Each row of the table belongs to one of 12 crystals of two elements and shows its effective hole mass, mean nearest-neighbour distance and maximum zone-centre phonon frequency without LO shift, as CP2K 2026.2 calculates them with optB88-vdW.

```
crystal            hole mass (mₑ)  mean nearest-neighbour distance (Å)  max. phonon at Γ, no LO shift (cm⁻¹)
InSe (C2/m)                  0.27                               2.7302                                 203.9
MoTe2 (R3m)                  1.32                               2.7709                                 269.9
GaSe (C2/m)                  0.29                               2.5117                                 289.1
WSe2 (P6_3/mmc)              0.90                               2.5574                                 296.3
GeS (Pnma)                   0.50                               2.4846                                 311.4
HfS2 (CdI2 type)             0.77                               2.5402                                 328.7
Ag3P (ReO3 type)             0.68                               2.4263                                 342.3
WS2 (P6_3/mmc)               0.69                               2.4231                                 426.3
Si11Ge (Pmm2)                0.22                               2.3685                                 502.0
BAs (zinc blende)            0.24                               2.0922                                 672.8
SnO2 (rutile)                1.57                               2.0915                                 714.8
WO2 (P6_3/mmc)               0.46                               2.0465                                 715.4
```

Knowing the effective hole mass of a crystal in this table tells us little about its mean nearest-neighbour distance. The effective hole mass grows steadily as we replace one element by the next one down its group: WO2 0.46 mₑ, WS2 0.69 mₑ, WSe2 0.90 mₑ. Of all entries, SnO2 has the largest effective hole mass, at 1.57 mₑ, and Si11Ge the smallest effective hole mass, at 0.22 mₑ.